The table below lists the defect formation energy and maximum gap near the Fermi level of 12 point defects in crystals that contain gallium, all calculated with r2SCAN in VASP 6.6.1.

| crystal | crystal structure | defect | defect formation energy (eV) | max. gap near the Fermi level (eV) |
|---|---|---|---|---|
| Al2Ga2GeO8 | C2/m | O vacancy (next to 1 Al and 2 Ga), cell of 38 atoms | 4.26 | 3.93 |
| AlGa2InO6 | R3 | In-on-Al antisite, cell of 40 atoms | 4.32 | 3.35 |
| Ga2SeS | – | S-on-Se antisite, sheet, cell of 36 atoms | -0.25 | 2.64 |
| Mg3AlGaO6 | R3m | Al interstitial, cell of 45 atoms | 2.43 | 1.92 |
| Al2GaInO6 | Cm | F interstitial, cell of 31 atoms | -0.24 | 1.77 |
| Ga3AsP2 | P3m1 | As-on-P antisite (site 2 of 2), cell of 24 atoms | 0.14 | 1.61 |
| GaInSeS | – | S vacancy, sheet, cell of 35 atoms | 2.42 | 1.29 |
| Ga2AsP | R3m | Ga-on-P antisite, cell of 28 atoms | 2.67 | 0.95 |
| Al2GaInN4 | P-42m | In vacancy, cell of 63 atoms | 5.68 | 0.93 |
| Ga2Ag2Te3S | C2 | Ga vacancy, cell of 31 atoms | 2.94 | 0.89 |
| AlGaInSb3 | Cm | Ga-on-In antisite, cell of 36 atoms | 0.08 | 0.61 |
| AlGa3P2N2 | Cm | Al vacancy, cell of 31 atoms | 4.39 | 0.33 |

For these crystals, knowing the defect formation energy tells you little about the maximum gap near the Fermi level. Compare the In-on-Al antisite in AlGa2InO6 and the Al vacancy in AlGa3P2N2. Their defect formation energies are close, 4.32 eV and 4.39 eV, while their maximum gaps near the Fermi level are clearly apart, 3.35 eV and 0.33 eV. The defects are neutral, and their energies are for atoms exchanged with the pure elements.